The table lists 11 crystals of space group P2/m that contain platinum with their lattice parameter b and lattice parameter a. All values were calculated with SevenNet-0 in SevenNet.

```
crystal     b (Å)  a (Å)
Ni2PdPt      2.71   4.52
CoNi2Pt      2.63   4.42
Co4PdPt2Ir   2.70   4.70
FeCoNiPt     2.66   4.36
Fe2NiPt3     2.71   4.59
Fe4Ni5Pt     2.56   6.22
MnFeNiPt     2.61   4.40
Mn5Pd3Pt2    2.98   6.90
FeNiPtIr     2.69   4.49
MnNi2Pt      2.74   4.34
Cu2AgPt      2.73   4.65
```

The lattice parameter a ranges from 4.34 Å for MnNi2Pt to 6.90 Å for Mn5Pd3Pt2. The lattice parameter a and the lattice parameter b show no clear relation in this table. For the 8 crystals that contain nickel, the lattice parameter a averages 4.67 Å. For all others it averages 5.42 Å.